**Calculated maximum atomic spin moment, band gap on the k-point mesh and formation energy of crystals that contain molybdenum**

Calculated values of the maximum atomic spin moment, band gap on the k-point mesh and formation energy for 16 crystals that contain molybdenum are summarized below. The calculations used PBE+U as implemented in VASP. Zero stands for any gap under 0.1 eV.

| crystal | max. spin moment of an atom (μB) | gap on the k-point mesh (eV) | formation energy (eV/atom) |
|---|---|---|---|
| Ba3V2MoO9 (P1) | 1.8 | 0.8 | -2.81 |
| Sr2VMoO6 (Fmm2) | 1.8 | 0.6 | -2.77 |
| Ca4NiMoO8 (Cmmm) | 1.8 | 1.8 | -2.67 |
| Ba2FeMoO6 (Fm-3m) | 4.2 | 0.0 | -2.54 |
| KVMo2O8 (C2/m) | 1.8 | 1.8 | -2.26 |
| Na2VMo2O8 (P-1) | 2.6 | 1.4 | -2.13 |
| CrTlMo2O8 (P-3m1) | 2.9 | 3.2 | -2.04 |
| Na2CoMo2O8 (P-1) | 2.7 | 2.6 | -1.98 |
| MnNiMo2O8 (C2/m) | 4.6 | 2.1 | -1.96 |
| Fe2CoMo3O12 (Cmm2) | 4.3 | 1.4 | -1.85 |
| FeCuMo2O8 (C2/c) | 4.3 | 0.5 | -1.77 |
| MnCo2MoO8 (C2/m) | 3.0 | 0.1 | -1.55 |
| Co2IrMoO8 (C2/m) | 2.8 | 0.2 | -1.44 |
| EuMoB2 (Imma) | 6.7 | 0.0 | 0.07 |
| EuMoBC (Pnma) | 6.6 | 0.0 | 0.10 |
| GdMoC3 (Pmmn) | 6.9 | 0.0 | 0.23 |

Crystals with a larger maximum atomic spin moment tend to have a higher formation energy as well, although the trend is not strict. An example that departs from the trend is Ba2FeMoO6. Its maximum atomic spin moment of 4.2 μB lies above the 2.7 μB of Na2CoMo2O8, yet its formation energy is lower: -2.54 eV/atom against -1.98 eV/atom. MnNiMo2O8 and Co2IrMoO8 also depart from the trend. Although MnNiMo2O8 has the larger maximum atomic spin moment of the two, 4.6 μB compared with 2.8 μB, its formation energy is lower, -1.96 eV/atom against -1.44 eV/atom. The formation energy ranges from -2.81 eV/atom for Ba3V2MoO9 to 0.23 eV/atom for GdMoC3.